A table of ionisation energy, band gap and electron affinity for films that contain lead

The table below lists the ionisation energy, band gap and electron affinity of 14 films that contain lead, and every value in it was calculated with HSE06 in VASP. It is important to know that the atomic positions and cell shapes came from an earlier relaxation with r2SCAN.

<table>
<tr><th>crystal</th><th>crystal structure</th><th>film</th><th>ionisation energy (eV)</th><th>band gap (eV)</th><th>electron affinity (eV)</th></tr>
<tr><td>PbO2(100)</td><td>rutile</td><td>10.0 Å</td><td>8.55</td><td>1.160</td><td>7.39</td></tr>
<tr><td>PbHBrO(100)</td><td>Pnma</td><td>10.9 Å</td><td>7.22</td><td>3.821</td><td>3.40</td></tr>
<tr><td>Pb2TeS(11-20)</td><td>R-3m</td><td>4.4 Å</td><td>5.18</td><td>2.086</td><td>3.10</td></tr>
<tr><td>Pb4Te2SeS(010)</td><td>C2/m</td><td>4.4 Å</td><td>5.15</td><td>2.002</td><td>3.15</td></tr>
<tr><td>PbSe2(100)</td><td>I4/mcm</td><td>12.8 Å</td><td>5.11</td><td>0.516</td><td>4.59</td></tr>
<tr><td>PbSe(110)</td><td>rock salt</td><td>8.8 Å</td><td>5.04</td><td>1.720</td><td>3.32</td></tr>
<tr><td>Pb3Se2S(001)</td><td>Immm</td><td>12.8 Å</td><td>5.03</td><td>1.489</td><td>3.55</td></tr>
<tr><td>SnPb4Te5(11-20)</td><td>R-3m</td><td>9.1 Å</td><td>4.96</td><td>1.249</td><td>3.71</td></tr>
<tr><td>SnPb2Se3(100)</td><td>I4/mmm</td><td>8.6 Å</td><td>4.90</td><td>1.361</td><td>3.54</td></tr>
<tr><td>CdPb4Te4S(11-20)</td><td>R3m</td><td>6.6 Å</td><td>4.87</td><td>0.766</td><td>4.11</td></tr>
<tr><td>MgPb3S4(10-10)</td><td>R-3m</td><td>3.5 Å</td><td>4.85</td><td>1.027</td><td>3.83</td></tr>
<tr><td>Sn4PbTe4Se(100)</td><td>I4/mmm</td><td>8.8 Å</td><td>4.72</td><td>0.865</td><td>3.86</td></tr>
<tr><td>PbTe(11-20)</td><td>NiAs type</td><td>13.5 Å</td><td>4.71</td><td>0.957</td><td>3.75</td></tr>
<tr><td>SnPbTe2(110)</td><td>P4/mmm</td><td>9.5 Å</td><td>4.39</td><td>0.722</td><td>3.67</td></tr>
</table>

The band gap and the electron affinity generally move in opposite directions here: where the band gap is larger, the electron affinity is usually smaller. The comparison of PbO2(100) with SnPbTe2(110) goes against the trend. Although PbO2(100) has the larger band gap of the two, 1.160 eV rather than 0.722 eV, its electron affinity is larger: 7.39 eV against 3.67 eV. If we sort the table by band gap, PbHBrO(100) comes out on top with 3.821 eV, and PbSe2(100) sits at the bottom with 0.516 eV.